### Calculated values of Fermi velocity and mean nearest-neighbour distance for crystals that contain zirconium

We calculated the Fermi velocity and mean nearest-neighbour distance of 12 crystals that contain zirconium with PBE, running CP2K, and the values are set out in the table below. No calculation was needed for the mean atomic mass, which was obtained from the formula of each crystal.

<table>
<tr><th>crystal</th><th>structure</th><th>mean Fermi velocity (×10⁵ m/s)</th><th>mean nearest-neighbour distance (Å)</th><th>mean atomic mass (u)</th></tr>
<tr><td>YZr</td><td>WC type</td><td>2.6</td><td>3.35</td><td>90.06</td></tr>
<tr><td>ZrTiSiGe</td><td>Pmmm</td><td>3.6</td><td>2.70</td><td>59.95</td></tr>
<tr><td>CeZr3</td><td>Cu3Au type</td><td>3.4</td><td>3.28</td><td>103.45</td></tr>
<tr><td>ZrNbCN</td><td>P4/mmm</td><td>7.7</td><td>2.26</td><td>52.54</td></tr>
<tr><td>ZrTaC2</td><td>P4/mmm</td><td>7.5</td><td>2.28</td><td>74.05</td></tr>
<tr><td>ZrNb3</td><td>Cmmm</td><td>3.5</td><td>2.82</td><td>92.49</td></tr>
<tr><td>ZrS</td><td>P4/nmm</td><td>5.1</td><td>2.62</td><td>61.64</td></tr>
<tr><td>ZrHf2Al</td><td>Pmm2</td><td>2.6</td><td>3.05</td><td>118.80</td></tr>
<tr><td>ZrHfAlPt</td><td>F-43m</td><td>2.4</td><td>2.87</td><td>122.94</td></tr>
<tr><td>ZrPt</td><td>CsCl type</td><td>5.6</td><td>2.91</td><td>143.15</td></tr>
<tr><td>ScZrCu2</td><td>Pm</td><td>2.0</td><td>2.68</td><td>65.82</td></tr>
<tr><td>ZrTaB2</td><td>P4/mmm</td><td>7.6</td><td>2.36</td><td>73.45</td></tr>
</table>

The largest mean nearest-neighbour distance in the table was that of YZr, 3.35 Å, and the smallest was that of ZrNbCN, 2.26 Å. Crystals with a larger mean nearest-neighbour distance tended to have a higher mean atomic mass as well. This did not hold for YZr and ZrHfAlPt. The mean nearest-neighbour distance of YZr was larger (3.35 Å against 2.87 Å), while its mean atomic mass was lower (90.06 u against 122.94 u).